# Films with (11-20) faces compared by surface energy, density of states near the Fermi level and work function

Calculations with r2SCAN+SOC, run in the unnamed plane-wave code, supplied the surface energy, density of states near the Fermi level and work function of the 7 films with (11-20) faces collected in the table below.

```json
[
  {"crystal": "BaPdAs(11-20)", "crystal structure": "P-6m2", "film": "8.6 Å", "surface energy (J/m²)": 0.85, "DOS within 0.2 eV of the Fermi level (states/eV per atom)": 0.708, "work function (eV)": 3.2},
  {"crystal": "AgPtBi2(11-20)", "crystal structure": "P-3m1", "film": "8.9 Å", "surface energy (J/m²)": 0.64, "DOS within 0.2 eV of the Fermi level (states/eV per atom)": 0.515, "work function (eV)": 4.4},
  {"crystal": "MoP(11-20)", "crystal structure": "WC type", "film": "8.1 Å", "surface energy (J/m²)": 2.61, "DOS within 0.2 eV of the Fermi level (states/eV per atom)": 0.846, "work function (eV)": 4.6},
  {"crystal": "V6Mo(11-20)", "crystal structure": "R-3", "film": "5.6 Å", "surface energy (J/m²)": 3.16, "DOS within 0.2 eV of the Fermi level (states/eV per atom)": 1.480, "work function (eV)": 4.2},
  {"crystal": "Si6GeC(11-20)", "crystal structure": "R3m", "film": "7.4 Å", "surface energy (J/m²)": 1.36, "DOS within 0.2 eV of the Fermi level (states/eV per atom)": 0.190, "work function (eV)": 5.1},
  {"crystal": "SrAlGe(11-20)", "crystal structure": "P-6m2", "film": "12.9 Å", "surface energy (J/m²)": 0.84, "DOS within 0.2 eV of the Fermi level (states/eV per atom)": 0.319, "work function (eV)": 3.7},
  {"crystal": "Zr2S(11-20)", "crystal structure": "CdI2 type", "film": "14.1 Å", "surface energy (J/m²)": 1.74, "DOS within 0.2 eV of the Fermi level (states/eV per atom)": 0.598, "work function (eV)": 3.3}
]
```

The density of states near the Fermi level spans a range from 0.190 states/eV per atom for Si6GeC(11-20) up to 1.480 states/eV per atom for V6Mo(11-20). As a rule, crystals with a higher density of states near the Fermi level here also have a higher surface energy, though the pattern is not without exceptions. AgPtBi2(11-20) and Si6GeC(11-20) go against the tendency: AgPtBi2(11-20) has the higher density of states near the Fermi level of the two (0.515 states/eV per atom against 0.190 states/eV per atom), while its surface energy is lower (0.64 J/m² against 1.36 J/m²).